Calculated minimum optical phonon frequency and lattice parameter a of crystals of space group P-3m1

For 13 crystals of space group P-3m1, the minimum optical phonon frequency and lattice parameter a below were calculated with r2SCAN+rVV10 in VASP.

| crystal | min. optical phonon at Γ (cm⁻¹) | a (Å) |
|---|---|---|
| HfSeS | 22.01 | 3.6863 |
| PtSnS4 | 28.47 | 3.6010 |
| TiSnS4 | 30.22 | 3.5489 |
| GaInS2 | 19.15 | 3.7141 |
| Ge2Sb2Te5 | 34.70 | 4.2464 |
| Ce2TiO6 | −255.41 | 3.7658 |
| NiH2O2 | 332.33 | 3.1133 |
| BSbN2 | 16.70 | 2.8489 |
| Ge2As2Te5 | −73.75 | 4.1149 |
| In2Ge2Te5 | 27.09 | 4.1940 |
| SnSeS | 24.82 | 3.7411 |
| Ga2TeSe | 30.78 | 3.9200 |
| HfSnS4 | 24.43 | 3.6418 |

- NiH2O2 has the highest minimum optical phonon frequency in the table, 332.33 cm⁻¹. Ce2TiO6 has the lowest minimum optical phonon frequency, −255.41 cm⁻¹.
- Sorting by lattice parameter a does not sort the crystals by minimum optical phonon frequency in any clear way.
- GaInS2 and Ce2TiO6 have nearly the same lattice parameter a (3.7141 Å and 3.7658 Å), but their minimum optical phonon frequency differs clearly: 19.15 cm⁻¹ against −255.41 cm⁻¹.

Where a frequency in the table is negative, it is imaginary, so the structure cannot be stable in this form.